**Data brief: energy above the bulk and minimum direct gap of single layers**

Each row is one of 18 single layers. The columns give energy above the bulk and minimum direct gap. Every value was calculated with PBE+D3(BJ), using Quantum ESPRESSO.

```
crystal      energy above the bulk (J/m²)  minimum direct gap (eV)
Bi2I3Br3                             0.18                     2.72
MgCdCl4                              0.19                     4.34
AlBr3                                0.20                     4.03
H6CNF                                0.29                     5.24
LiAuI4                               0.29                     0.95
Al2TeSe                              0.29                     1.92
BiTeI                                0.31                     2.00
GaBiCS                               0.31                     1.66
Ga3P3H2                              0.34                     1.39
Sn3Se4S2                             0.35                     0.83
Ge2SnSe3S3                           0.36                     0.87
Cu2TeSe2S2                           0.36                     0.29
Bi2Sb2Se3S3                          0.40                     1.09
Bi3AsSe6                             0.40                     1.20
GaB3AsN3                             0.42                     0.75
MgSn3O4                              0.44                     2.76
P                                    0.59                     0.72
Sb4Te3Se3                            0.60                     0.47
```

The highest energy above the bulk belongs to Sb4Te3Se3, at 0.60 J/m². The lowest belongs to Bi2I3Br3, at 0.18 J/m². The trend is negative. A higher energy above the bulk usually comes with a smaller minimum direct gap. Compare MgSn3O4 with LiAuI4. The energy above the bulk of MgSn3O4 is higher, at 0.44 J/m² against 0.29 J/m². The minimum direct gap of MgSn3O4 is larger, at 2.76 eV against 0.95 eV. This breaks the trend.